### Computed minimum direct gap and formation energy for crystals of three elements

This report covers 12 crystals of three elements. Their minimum direct gap and formation energy were obtained from PBE calculations carried out in CP2K 2026.2 and are given in the following table. The mean atomic mass is included for reference. It is obtained from the formula and does not depend on the calculations.

```json
[
  {"crystal": "GaInN2", "structure": "C2/m", "mean atomic mass (u)": 53.14, "minimum direct gap (eV)": 0.2, "formation energy (eV/atom)": 0.2069},
  {"crystal": "Zn2BrN", "structure": "P3m1", "mean atomic mass (u)": 56.17, "minimum direct gap (eV)": 0.2, "formation energy (eV/atom)": -0.2054},
  {"crystal": "ScBiN2", "structure": "C2/m", "mean atomic mass (u)": 70.49, "minimum direct gap (eV)": 0.9, "formation energy (eV/atom)": -0.4244},
  {"crystal": "NbAg3S4", "structure": "P-43m", "mean atomic mass (u)": 68.09, "minimum direct gap (eV)": 2.0, "formation energy (eV/atom)": -0.5063},
  {"crystal": "LuVSe4", "structure": "I4_1/amd", "mean atomic mass (u)": 90.30, "minimum direct gap (eV)": 0.4, "formation energy (eV/atom)": -0.9419},
  {"crystal": "PbAs2O6", "structure": "P-31m", "mean atomic mass (u)": 50.34, "minimum direct gap (eV)": 2.4, "formation energy (eV/atom)": -1.1418},
  {"crystal": "MgZn2O3", "structure": "Imm2", "mean atomic mass (u)": 33.84, "minimum direct gap (eV)": 1.4, "formation energy (eV/atom)": -1.7884},
  {"crystal": "Ti2Sn3O10", "structure": "P4_2/mnm", "mean atomic mass (u)": 40.79, "minimum direct gap (eV)": 1.6, "formation energy (eV/atom)": -2.0233},
  {"crystal": "HfPbO3", "structure": "Amm2", "mean atomic mass (u)": 86.74, "minimum direct gap (eV)": 2.8, "formation energy (eV/atom)": -2.6133},
  {"crystal": "LuAlO3", "structure": "R3m", "mean atomic mass (u)": 49.99, "minimum direct gap (eV)": 3.7, "formation energy (eV/atom)": -3.1879},
  {"crystal": "SrZrO3", "structure": "R3m", "mean atomic mass (u)": 45.37, "minimum direct gap (eV)": 3.9, "formation energy (eV/atom)": -3.2481},
  {"crystal": "ZrHf2O6", "structure": "P-3m1", "mean atomic mass (u)": 60.47, "minimum direct gap (eV)": 3.8, "formation energy (eV/atom)": -3.4812}
]
```

Of the crystals in the table, GaInN2 has the highest formation energy, at 0.2069 eV/atom, and ZrHf2O6 the lowest, at -3.4812 eV/atom. Where the formation energy is higher, the minimum direct gap is usually smaller. This does not hold for NbAg3S4 and MgZn2O3. The formation energy is -0.5063 eV/atom for NbAg3S4 and -1.7884 eV/atom for MgZn2O3, while the minimum direct gap is 2.0 eV and 1.4 eV, so the minimum direct gap of NbAg3S4 is larger. Taking separately the 7 crystals that contain oxygen, one obtains a mean formation energy of -2.4977 eV/atom. The other crystals give a mean of -0.3742 eV/atom.